The following table covers 6 crystals that contain vanadium. Their maximum atomic spin moments are not measured values but results of vdW-DF-cx calculations that I carried out with SIESTA. I took the structures from an earlier relaxation with rev-vdW-DF2. The mean atomic mass is fixed by the formula of each crystal and is therefore not a calculated result. Whether each of these crystals can actually be made is not shown by such calculations. Some are known only on paper.

```
crystal,structure,max. spin moment of an atom (μB),mean atomic mass (u)
VMoTe2Se2,P3m1,0.94,93.3
V2TeS3,P3m1,0.70,54.3
VWTe3Se,P3m1,0.97,116.1
VMoSe2S2,P-6m2,0.58,61.5
VMoTe4,P-6m2,0.97,109.5
VMoSe2S2,P3m1,0.75,61.5
```

Taking the 3 crystals that contain sulfur as a group, I obtain a mean maximum atomic spin moment of 0.68 μB, against 0.96 μB for all other entries. Crystals with a higher mean atomic mass mostly have a larger maximum atomic spin moment as well. Compared with V2TeS3, VMoSe2S2 (P-6m2) has a higher mean atomic mass, 61.5 u against 54.3 u. Its maximum atomic spin moment, however, is smaller: 0.58 μB for VMoSe2S2 (P-6m2) and 0.70 μB for V2TeS3.